The mean nearest-neighbour distance, density and band gap of 18 crystals of space group R3m were computed with VASP, using HSE06, and are shown in the following table. One column, the mean atomic mass, comes from the formula rather than from the calculations.

| crystal | mean atomic mass (u) | mean nearest-neighbour distance (Å) | density (g/cm³) | band gap (eV) |
|---|---|---|---|---|
| InBN2 | 38.41 | 1.699 | 6.112 | 2.05 |
| BaTiO3 | 46.64 | 2.043 | 5.995 | 4.04 |
| BaScNbSnO6 | 48.99 | 2.105 | 5.867 | 3.06 |
| CuSiBiS | 83.17 | 2.320 | 5.881 | 0.88 |
| Mg2Zn2SeS3 | 44.32 | 2.407 | 3.334 | 2.91 |
| Zn4CdSe3S2 | 67.50 | 2.415 | 4.890 | 2.36 |
| Zn2Cd2SeS3 | 66.34 | 2.446 | 4.689 | 2.20 |
| GaHgSbS | 106.03 | 2.478 | 6.394 | 0.27 |
| GaCdAsSe | 84.01 | 2.508 | 5.443 | 1.01 |
| GaInS2 | 62.17 | 2.551 | 4.667 | 1.23 |
| Ga4CdSb4S | 91.04 | 2.579 | 5.348 | 0.76 |
| Sn4TeSeS6 | 72.81 | 2.610 | 4.787 | 1.08 |
| NbAu3Te3Se | 143.20 | 2.610 | 7.800 | 1.54 |
| MgAlSbTe | 75.16 | 2.704 | 3.974 | 2.09 |
| MgTe | 75.95 | 2.796 | 3.744 | 3.28 |
| Ge3PbTe4 | 116.94 | 2.850 | 6.378 | 0.87 |
| SnPbSe2 | 120.96 | 2.880 | 6.789 | 0.89 |
| SnPbTe2 | 145.28 | 3.064 | 6.917 | 0.69 |

- There is a tendency for the mean atomic mass to be higher when the mean nearest-neighbour distance is larger.
- The tendency does not hold for GaInS2 and CuSiBiS. With 2.551 Å against 2.320 Å, GaInS2 has the larger mean nearest-neighbour distance, but with 62.17 u against 83.17 u, its mean atomic mass is lower.
- Another such case is MgAlSbTe compared with GaHgSbS. The mean nearest-neighbour distance of MgAlSbTe, 2.704 Å, is larger than the 2.478 Å found for GaHgSbS, yet the mean atomic mass of MgAlSbTe (75.16 u) is lower than that of GaHgSbS (106.03 u).
- Ga4CdSb4S and NbAu3Te3Se have nearly the same mean nearest-neighbour distance (2.579 Å and 2.610 Å) but clearly different mean atomic mass (91.04 u and 143.20 u).